**Computed minimum direct gaps across crystals that contain oxygen**

For 9 crystals that contain oxygen, the minimum direct gaps were calculated with r2SCAN, using Quantum ESPRESSO, and the results are collected in the table. Structural relaxation was not part of these runs. It had been done before, with PBE. Mean atomic masses were worked out from the formulas and do not depend on the method of calculation.

```
crystal	structure	mean atomic mass (u)	minimum direct gap (eV)
TiSiO4	Cmmm	23.3	1.6
CsCu3O2	P-3m1	59.3	1.6
La2O3	P6/mmm	65.2	2.3
BaTiO3	Amm2	46.6	3.4
ZrO2	fluorite	41.1	4.3
ZrO2	Pca2_1	41.1	4.6
SiO2	P4_12_12	20.0	6.1
SiO2	Pna2_1	20.0	6.2
SiO2	P6_222	20.0	6.3
```

In most pairs of crystals, the one with the larger minimum direct gap has the lower mean atomic mass. The tendency does not hold for BaTiO3 compared with TiSiO4. With 3.4 eV its minimum direct gap is larger than the 1.6 eV of TiSiO4, while its mean atomic mass of 46.6 u is higher than 23.3 u. If only the 4 crystals that contain silicon are taken, the mean minimum direct gap is 5.0 eV. For the crystals that remain it is 3.2 eV.